The bulk modulus, minimum optical phonon frequency and density of 12 crystals of space group P-4m2 were computed in GPAW at the PBE level and are listed here.

```
crystal	bulk modulus (GPa)	min. optical phonon at Γ (cm⁻¹)	density (g/cm³)
Si7Ge	85	101.79	2.675
Al2AsP	75	120.38	2.988
AlInP2	71	101.48	3.614
Zn2SeS	64	78.44	4.603
GaAlSb2	48	59.19	4.712
NbSiC2	187	194.38	4.817
Al2BiAs	50	57.95	5.004
AlGaIn2Sb4	42	39.07	5.124
B2SbAs	112	155.65	5.651
Ga4BiSb3	43	36.40	5.751
AlGaBi2	37	35.90	6.415
Hg2SeS	46	21.85	7.357
```

Of all entries, Hg2SeS reaches the highest density (7.357 g/cm³) and Si7Ge the lowest (2.675 g/cm³). Crystals with a higher minimum optical phonon frequency mostly have a lower density. Compare B2SbAs with Zn2SeS: the minimum optical phonon frequency is 155.65 cm⁻¹ against 78.44 cm⁻¹, while the density is 5.651 g/cm³ against 4.603 g/cm³, so B2SbAs has the higher density despite the higher minimum optical phonon frequency. NbSiC2 and Si7Ge form a further exception. The minimum optical phonon frequency of NbSiC2, 194.38 cm⁻¹, is higher than the 101.79 cm⁻¹ of Si7Ge, but its density, 4.817 g/cm³, is higher than the 2.675 g/cm³ of Si7Ge.

Volumes from PBE tend to be slightly above measured values, which makes densities slightly too low.